## Mean nearest-neighbour distance, band gap and density of crystals that contain strontium

For 15 crystals that contain strontium, the mean nearest-neighbour distance, band gap and density were calculated with revTPSS in VASP 6.6.1 and are given in the table.

```
crystal                    mean nearest-neighbour distance (Å)  band gap (eV)  density (g/cm³)
SrAl2 (cubic Laves)                                     3.0757          0.000             3.38
SrSi2 (P4_132)                                          2.6756          0.000             3.44
SrSi (Cmcm)                                             2.8646          0.000             3.50
SrZn2P2 (P-3m1)                                         2.5727          0.779             4.59
SrTiN2 (P4/nmm)                                         2.0851          0.839             4.65
SrGa2 (P6/mmm)                                          2.8020          0.000             4.97
Sr2ZrTiO6 (P4/mmm)                                      2.1519          1.902             5.11
SrZrAl2O6 (P4/mmm)                                      1.9862          1.757             5.40
Sr2Bi (I4/mmm)                                          3.4400          0.000             5.41
SrZn2As2 (P-3m1)                                        2.6544          0.463             5.53
SrNbO3 (cubic perovskite)                               2.1917          0.000             5.72
Sr3Zr2HfO9 (P4/mmm)                                     2.2395          3.488             5.96
SrZn2N2 (P-3m1)                                         2.2381          0.446             6.08
Sr2HfTiO6 (P4/mmm)                                      2.1471          1.910             6.31
SrPd2Sb2 (I4/mmm)                                       2.8277          0.000             7.77
```

The series SrZn2N2 0.446 eV, SrZn2P2 0.779 eV, SrZn2As2 0.463 eV follows one element down its group, yet the band gap does not move in one direction. The band gap mostly decreases as the mean nearest-neighbour distance increases. This does not hold for SrZn2As2 and SrNbO3. The mean nearest-neighbour distance of SrZn2As2 is larger, 2.6544 Å against 2.1917 Å, while its band gap is larger, 0.463 eV against 0.000 eV. For Sr3Zr2HfO9 and SrZn2N2, the mean nearest-neighbour distance is almost the same (2.2395 Å, 2.2381 Å), whereas the band gap is clearly different (3.488 eV, 0.446 eV).